For 9 point defects in crystals that contain zinc, we calculated the defect formation energy, gap between filled and empty levels and maximum atomic spin moment. The calculations used PBE and were carried out in SIESTA.

| crystal | crystal structure | defect | defect formation energy (eV) | gap between filled and empty levels (eV) | max. spin moment of an atom (μB) |
|---|---|---|---|---|---|
| Zn2SnO4 | spinel | Zn-on-Sn antisite, cell of 28 atoms | 2.707 | 0.000 | 0.00 |
| MgZnGe2O6 | Pmc2_1 | Mg vacancy, cell of 39 atoms | 8.601 | 0.000 | 0.33 |
| ZnIn2O4 | spinel | In vacancy, cell of 27 atoms | 7.712 | 0.000 | 0.46 |
| MgHf2ZnO6 | R3 | Hf vacancy (site 1 of 2), cell of 39 atoms | 16.318 | 0.000 | 0.62 |
| MgZnW2O8 | P2 | W vacancy (site 2 of 2), cell of 23 atoms | 16.745 | 0.000 | 1.27 |
| HfZn2SnO6 | R3 | Hf vacancy, cell of 39 atoms | 15.745 | 0.000 | 0.45 |
| MgZnO2 | Cm | Mg vacancy, −2% biaxial strain in the (10-10) plane, cell of 31 atoms | 8.472 | 0.000 | 0.32 |
| MgZnSi2N4 | Pc | N vacancy (site 4 of 4), cell of 31 atoms | 5.327 | 0.406 | 0.33 |
| Mg3ZnO4 | P-42m | Mg vacancy (site 2 of 2), −1% biaxial strain in the (001) plane, cell of 31 atoms | 8.418 | 0.000 | 0.39 |

At the top of the defect formation energy scale sits the W vacancy in MgZnW2O8, with 16.745 eV. At the bottom sits the Zn-on-Sn antisite in Zn2SnO4, with 2.707 eV. Look down the table, and a pattern appears. A larger maximum atomic spin moment generally goes with a higher defect formation energy. The In vacancy in ZnIn2O4 and the Mg vacancy in MgZnGe2O6 break the pattern. The maximum atomic spin moment of the In vacancy in ZnIn2O4, 0.46 μB, is larger than the 0.33 μB of the Mg vacancy in MgZnGe2O6. Even so, its defect formation energy is lower: 7.712 eV against 8.601 eV.

All defects here are neutral. Their energies assume that atoms are exchanged with the pure elements.